# The elastic constant C11, Young's modulus and longitudinal speed of sound of crystals of two elements

The table below lists the elastic constant C11, Young's modulus and longitudinal speed of sound of 11 crystals of two elements, all calculated with PBE in the unnamed code.

```
crystal    structure  C11 (GPa)  Young's modulus (GPa)  longitudinal speed of sound (km/s)
WO3           P4/nmm      326.2                 216.00                               6.174
TiO2        I4_1/amd      320.4                 151.73                               8.207
Hf3N4          Fd-3m      312.6                 248.56                               5.709
AlSb     zinc blende       76.5                  72.64                               4.633
NbZn3     Cu3Au type      193.9                 182.35                               5.287
MoO3       ReO3 type      536.3                 285.59                               9.144
SiC              R3m      483.1                 431.68                              12.053
NbSi2         P6_222      348.0                 334.11                               8.059
Zr3N4          Fd-3m      288.3                 223.72                               7.463
AlP         wurtzite      149.5                 115.22                               7.885
MgTe       rock salt       88.9                  75.42                               4.293
```

As a general pattern, the longitudinal speed of sound tends to be higher where the elastic constant C11 is higher. Some crystals may not follow it. Exceptions do occur, such as Hf3N4 compared with AlP. With 312.6 GPa against 149.5 GPa, Hf3N4 has the higher elastic constant C11, but its longitudinal speed of sound (5.709 km/s) is lower than that of AlP (7.885 km/s). The highest longitudinal speed of sound belongs to SiC, at 12.053 km/s. At the other end sits MgTe, whose longitudinal speed of sound of 4.293 km/s is the lowest in the table.